**Shear modulus and volume per atom of crystals of space group Imm2 that contain antimony**

We calculated the shear modulus and volume per atom of 17 crystals of space group Imm2 that contain antimony with MACE-MPA-0 in MACE, and the results are listed below.

<table>
<tr><th>crystal</th><th>shear modulus (GPa)</th><th>volume per atom (Å³)</th></tr>
<tr><td>B3SbAsP</td><td>62.79</td><td>14.531</td></tr>
<tr><td>Ga5SbP4</td><td>39.45</td><td>22.392</td></tr>
<tr><td>Ga3SbP2</td><td>37.59</td><td>23.470</td></tr>
<tr><td>Al3SbAsP</td><td>33.51</td><td>24.224</td></tr>
<tr><td>Ga3SbAsP</td><td>32.09</td><td>24.559</td></tr>
<tr><td>Al4InSbAs4</td><td>28.15</td><td>25.687</td></tr>
<tr><td>Al2GaSb2As</td><td>26.96</td><td>27.658</td></tr>
<tr><td>Al3Ga2Sb4As</td><td>26.23</td><td>28.519</td></tr>
<tr><td>Al2Ga2InSb5</td><td>23.72</td><td>30.988</td></tr>
<tr><td>In3SbN2</td><td>23.29</td><td>20.609</td></tr>
<tr><td>Ga2In3SbAs4</td><td>22.48</td><td>28.576</td></tr>
<tr><td>Al3In2Sb4As</td><td>22.30</td><td>30.855</td></tr>
<tr><td>GaIn2B2Sb5</td><td>20.12</td><td>26.895</td></tr>
<tr><td>In7Sb4P3</td><td>19.54</td><td>31.733</td></tr>
<tr><td>GaIn4Sb5</td><td>18.90</td><td>34.754</td></tr>
<tr><td>GaIn2Tl2Sb5</td><td>15.79</td><td>35.502</td></tr>
<tr><td>K2La2BiSb</td><td>13.81</td><td>36.342</td></tr>
</table>

Of all the crystals in the table, K2La2BiSb has the largest volume per atom at 36.342 Å³, while B3SbAsP has the smallest volume per atom at 14.531 Å³. A higher shear modulus mostly goes with a smaller volume per atom in this table, although the trend is not strict. Not all crystals follow this pattern. The shear modulus is higher for Ga3SbAsP (32.09 GPa) than for In3SbN2 (23.29 GPa), whereas the volume per atom of Ga3SbAsP (24.559 Å³) is larger than that of In3SbN2 (20.609 Å³).